**Tin-doped crystals that contain arsenic: density of states near the Fermi level, change in volume per atom and distance to the site's neighbours**

We calculate the density of states near the Fermi level, change in volume per atom and distance to the site's neighbours of 13 tin-doped crystals that contain arsenic with r2SCAN in the unnamed code and collect the values in the table below.

```
crystal      crystal structure                      defect  DOS within 0.4 eV of the Fermi level (states/eV per atom)  change in volume (%)  mean distance to neighbours (Å)
Th4AsP3                  Im-3m  Sn-doped, cell of 32 atoms                                                       0.68                  1.49                             3.18
In7Sb2As5                 C2/m  Sn-doped, cell of 28 atoms                                                       0.48                  0.09                             3.02
InAs                 rock salt  Sn-doped, cell of 32 atoms                                                       0.53                  0.28                             2.84
BiAsSe                    Pnma  Sn-doped, cell of 24 atoms                                                       0.17                  0.54                             2.82
Ga4In2Sb5As                 Pm  Sn-doped, cell of 24 atoms                                                       0.13                  1.07                             2.81
AlAs                 NiAs type  Sn-doped, cell of 36 atoms                                                       0.15                  1.88                             2.74
Ta2AsP                    Imm2  Sn-doped, cell of 36 atoms                                                       0.22                  1.50                             2.70
GaInSbAs                   R3m  Sn-doped, cell of 28 atoms                                                       0.14                 −0.32                             2.70
BaCu4As2                  R-3m  Sn-doped, cell of 28 atoms                                                       0.27                  2.02                             2.65
CuAsS                     Pnma  Sn-doped, cell of 48 atoms                                                       0.15                  0.88                             2.59
Ga2SbAs                    R3m  Sn-doped, cell of 32 atoms                                                       0.08                 −0.22                             2.58
Ga2AsN                     R3m  Sn-doped, cell of 28 atoms                                                       0.13                  6.21                             2.56
GaInBAs3                  P3m1  Sn-doped, cell of 24 atoms                                                       0.11                  1.00                             2.46
```

In most pairs of crystals, the one with the higher density of states near the Fermi level also has the larger distance to the site's neighbours. Sn-doped BaCu4As2 breaks the pattern relative to Sn-doped Ga4In2Sb5As. Its density of states near the Fermi level is higher (0.27 states/eV per atom against 0.13 states/eV per atom), and still its distance to the site's neighbours is smaller (2.65 Å against 2.81 Å). We split the table: the 5 crystals that contain gallium average 0.12 states/eV per atom in density of states near the Fermi level, the others 0.33 states/eV per atom.